The table below lists the formation energy and density of 20 crystals that contain tin. I calculated all values with AM05 in VASP.

```
crystal	structure	formation energy (eV/atom)	density (g/cm³)
Li7Sn2	Cmmm	-0.3603	2.99
CaSnN2	R-3m	0.1189	4.07
Si5Ge3Sn4	Cm	0.1754	4.18
SnS2	Pbcn	-0.1823	4.54
Ge7Sn	Pmm2	0.0221	5.29
GeSn	R-3m	0.0244	5.48
Ge3SnSe4	C2/m	-0.2746	5.94
Sn2Bi2Se5	Cm	-0.3757	6.67
LiSnPb	P6_3/mmc	-0.1076	7.16
SnPb4Se2S3	I4/mmm	-0.4691	7.47
V3Sn	Pm-3n	-0.1159	7.65
GaCuSn	I4mm	0.0701	7.81
Ge2Sn2Pb3C3	R3m	0.9624	7.87
NbV5Sn2	P-4m2	-0.1119	7.89
InCuSn	I4mm	0.0826	8.16
LiNi3Cu3Sn	Amm2	-0.0541	8.43
Nb3Sn	Pm-3n	-0.2298	9.01
ScAuSn	half-Heusler	-0.7994	9.06
Hf2Sn2Pb3C3	R3m	0.9914	9.85
In7Au4Sn	P-43m	-0.2354	10.12
```

I looked for a link between the density and the formation energy in these crystals and did not find a clear one. The density barely separates GaCuSn (7.81 g/cm³) from Ge2Sn2Pb3C3 (7.87 g/cm³). The formation energy does, at 0.0701 eV/atom against 0.9624 eV/atom.